Here are 17 crystals that contain gallium. The columns show mean nearest-neighbour distance, density, band gap and formation energy. These are calculated values. The method is LDA, and the program is GPAW.

\begin{tabular}{lrrrr}
\hline
crystal & mean nearest-neighbour distance (Å) & density (g/cm³) & band gap (eV) & formation energy (eV/atom) \\
\hline
LiGaO2 (R-3m) & 2.0311 & 5.2 & 4.072 & -2.279 \\
Ba2TaGaO6 (Fm-3m) & 2.1502 & 8.1 & 3.995 & -3.113 \\
AlGaO3 (C2/m) & 1.8026 & 4.8 & 3.369 & -2.744 \\
NaGaS2 (I-42d) & 2.3855 & 3.0 & 2.543 & -1.030 \\
GaBiO3 (P6\_3/mmc) & 2.0221 & 8.2 & 1.198 & -1.699 \\
Ga3InSeS3 (P3m1) & 2.4009 & 4.6 & 1.072 & -0.635 \\
GaAl3As4 (Cm) & 2.4366 & 4.2 & 1.034 & -0.423 \\
Al2GaSbAs2 (I-4m2) & 2.4854 & 4.5 & 0.974 & -0.283 \\
GaPd (P2\_13) & 2.5084 & 10.4 & 0.000 & -0.729 \\
GaIn3As3P (Pmm2) & 2.4833 & 5.5 & 0.000 & -0.232 \\
ZnGaAu (half-Heusler) & 2.5819 & 10.4 & 0.000 & -0.226 \\
YScGa10Co2 (Pmmm) & 2.5193 & 7.2 & 0.000 & -0.539 \\
GaS (NiAs type) & 2.5866 & 4.9 & 0.000 & -0.525 \\
YScGa10Ni2 (Pmmm) & 2.5319 & 7.1 & 0.000 & -0.525 \\
ZrHfGa (Ima2) & 2.7555 & 9.9 & 0.000 & -0.467 \\
GaS (zinc blende) & 2.4821 & 3.6 & 0.000 & -0.255 \\
Ga3In2AuAs6 (P3m1) & 2.4723 & 6.2 & 0.000 & -0.140 \\
\hline
\end{tabular}

Among these crystals, ZrHfGa has the largest mean nearest-neighbour distance. AlGaO3 has the smallest one. Compare the mean nearest-neighbour distance with the band gap. Crystals with a larger mean nearest-neighbour distance mostly have a smaller band gap. This is a tendency, not a rule. An exception is Al2GaSbAs2 compared with Ga3In2AuAs6. Its mean nearest-neighbour distance is larger: 2.4854 Å versus 2.4723 Å. Its band gap is larger: 0.974 eV versus 0.000 eV. The mean nearest-neighbour distance of LiGaO2 is 2.0311 Å. The mean nearest-neighbour distance of GaBiO3 is 2.0221 Å, nearly the same. The band gap is 4.072 eV for LiGaO2 and 1.198 eV for GaBiO3. Band gaps from LDA are usually smaller than measured ones. Calculations like these leave one question open. Can each crystal actually be made? They do not say, and some crystals here are only predicted.